The table lists the density of states near the Fermi level, work function and net spin moment per atom of 6 films with (100) faces, all calculated with PBEsol in VASP 6.6.1.

| crystal | crystal structure | film | DOS within 0.2 eV of the Fermi level (states/eV per atom) | work function (eV) | net moment per atom (μB) |
|---|---|---|---|---|---|
| Ni3Pd2(100) | – | 7 Å, Pd at the surface | 1.69 | 5.0 | 0.6 |
| Fe2As(100) | P4/nmm | 8.9 Å | 0.96 | 4.7 | 1.3 |
| FeNi(100) | C2 | 6.0 Å | 1.01 | 5.0 | 1.7 |
| Fe3Co2Ni(100) | Cmmm | 3.8 Å | 0.92 | 4.9 | 2.1 |
| Mn2Au5(100) | C2/m | 9.0 Å | 0.44 | 4.7 | 1.3 |
| LaMnAs(100) | – | 8 Å, La at the surface | 0.90 | 2.7 | 0.5 |

A mean work function of 5.0 eV holds for the 3 crystals that contain nickel, against 4.0 eV for the rest. As a rule, though not without exceptions, a higher density of states near the Fermi level goes with a larger work function in this table. Fe2As(100) and Fe3Co2Ni(100) go against the tendency. With 0.96 states/eV per atom against 0.92 states/eV per atom, the density of states near the Fermi level of Fe2As(100) is higher, while its work function, 4.7 eV, is smaller than that of Fe3Co2Ni(100), 4.9 eV.